**Results: band gaps of crystals of space group C2**

This page collects the band gaps of 8 crystals of space group C2, as calculated with WC in SIESTA. The geometries used here come from an earlier relaxation with r2SCAN. No calculation is needed for the mean atomic mass, which is fixed by the chemical formula.

```
crystal       mean atomic mass (u)  band gap (eV)
YScSi2O7                        27            4.6
ScAlSi2O7                       22            4.5
MgZn2CdSi2O8                    32            2.6
Sc3Ga2InN6                      39            1.5
Cd6TeS5                         80            0.8
ZnCu3SiSn3P8                    56            0.0
CuAsN2                          42            0.0
Zn3CuSiSn3P8                    56            0.0
```

Of the crystals in the table, 3 contain oxygen. Their mean band gap is 3.9 eV, while that of the others is 0.5 eV. On the whole, crystals with a larger band gap have a lower mean atomic mass, though the trend is not strict. One exception is Cd6TeS5 against CuAsN2: Cd6TeS5 has the larger band gap (0.8 eV against 0.0 eV), yet its mean atomic mass is higher, at 80 u compared with 42 u.